The calculations used PBEsol as implemented in CP2K. They were carried out for 12 crystals of space group Pm. The table gives the resulting effective electron mass, effective hole mass and band gap. Structures were not relaxed in this step. They had been relaxed beforehand with r2SCAN. The mean atomic mass was taken from the formula. The calculations do not affect it.

| crystal | electron mass (mₑ) | mean atomic mass (u) | hole mass (mₑ) | band gap (eV) |
|---|---|---|---|---|
| ZnPb3SeS3 | 0.58 | 107.8 | 0.56 | 0.81 |
| La2Lu2N3F3 | 0.68 | 72.7 | 1.10 | 1.08 |
| ZnCd3SeS3 | 0.10 | 72.2 | 0.28 | 0.97 |
| WPbO5 | 0.54 | 67.3 | 1.92 | 0.89 |
| AlGa2In3P6 | 0.09 | 58.1 | 0.20 | 1.02 |
| WMoSn2O10 | 1.99 | 48.4 | 4.44 | 1.19 |
| ZrHfGe2O8 | 0.74 | 45.2 | 2.35 | 3.72 |
| ZrHfTi2O8 | 1.25 | 41.1 | 1.85 | 3.09 |
| TaNbV2O10 | 1.38 | 38.3 | 2.38 | 1.67 |
| ZnAl2SnN4 | 0.18 | 36.8 | 0.54 | 0.95 |
| NaAgH2S2 | 0.26 | 32.8 | 0.82 | 1.51 |
| NaCuH2S2 | 0.31 | 25.4 | 0.57 | 1.43 |

The effective hole mass ranges from 0.20 mₑ for AlGa2In3P6 to 4.44 mₑ for WMoSn2O10. The table shows a tendency. A larger effective hole mass usually comes with a larger effective electron mass. WPbO5 does not fit this pattern when set beside La2Lu2N3F3. Its effective hole mass is larger, 1.92 mₑ against 1.10 mₑ. Its effective electron mass is smaller, 0.54 mₑ against 0.68 mₑ. A further exception involves NaAgH2S2 and ZnPb3SeS3. The effective hole mass is 0.82 mₑ for NaAgH2S2 and 0.56 mₑ for ZnPb3SeS3. So NaAgH2S2 has the larger effective hole mass. Its effective electron mass of 0.26 mₑ is nevertheless smaller than the 0.58 mₑ of ZnPb3SeS3. The mean effective hole mass is 2.59 mₑ for the 5 crystals that contain oxygen. For the rest it is 0.58 mₑ.

Known property of PBEsol: its band gaps are usually smaller than measured ones.